Distance to the site's neighbours and substitution energy of point defects in crystals that contain sulfur

VASP calculations at the PBEsol level were carried out for 7 point defects in crystals that contain sulfur, and the resulting distance to the site's neighbours and substitution energy are tabulated below.

```
crystal,crystal structure,defect,mean distance to neighbours (Å),substitution energy (eV)
Ni3Pb2S2,R-3m,"Cr-doped, cell of 28 atoms",2.251,0.73
Cu2HgSnS4,I-42m,"V-doped, cell of 32 atoms",2.223,-0.76
Re3MoTe4S4,R3m,"P-doped, cell of 24 atoms",2.377,0.81
CdSnS3,R32,"Bi-doped, cell of 30 atoms",2.739,0.97
TiWCS,P-6m2,"Ta-doped, cell of 32 atoms",2.177,-1.55
Sr2SnS4,Ama2,"Ga-doped, cell of 28 atoms",2.294,0.71
Ti2CuS4,spinel,"Pt-doped, cell of 28 atoms",2.394,3.22
```

Crystals with a larger distance to the site's neighbours tend to have a higher substitution energy as well. This tendency is not followed by Bi-doped CdSnS3 and Pt-doped Ti2CuS4. Although Bi-doped CdSnS3 has the larger distance to the site's neighbours (2.739 Å against 2.394 Å), its substitution energy is lower (0.97 eV against 3.22 eV).